# Computed formation energy, density of states near the Fermi level and mean nearest-neighbour distance of selected crystals of two elements

Each row of the table is one of 7 crystals of two elements. The columns give the formation energy, density of states near the Fermi level and mean nearest-neighbour distance. All entries were obtained with SCAN in VASP.

```
crystal           formation energy (eV/atom)  DOS within 0.2 eV of the Fermi level (states/eV per atom)  mean nearest-neighbour distance (Å)
SiC (NiAs type)                       0.5064                                                      0.078                               2.0237
TaN (rock salt)                      −0.8959                                                      0.397                               2.1915
Ta4W5 (P-3m1)                        −0.1150                                                      0.536                               2.7146
Ta2Ga (P6_3/mmc)                     −0.1763                                                      0.680                               2.6663
IrRu (R-3m)                          −0.0426                                                      0.807                               2.6426
AgMo7 (Im-3m)                         0.2839                                                      0.809                               2.7311
Li3La (Fm-3m)                         0.1866                                                      1.081                               3.2515
```

The largest mean nearest-neighbour distance in the table belongs to Li3La, with 3.2515 Å. The smallest belongs to SiC, with 2.0237 Å. In most pairs of crystals, the one with the larger mean nearest-neighbour distance also has the higher density of states near the Fermi level. An exception appears with Ta4W5 and IrRu. With 2.7146 Å, Ta4W5 has the larger mean nearest-neighbour distance, while IrRu has 2.6426 Å. The density of states near the Fermi level of Ta4W5, 0.536 states/eV per atom, is lower than the 0.807 states/eV per atom of IrRu.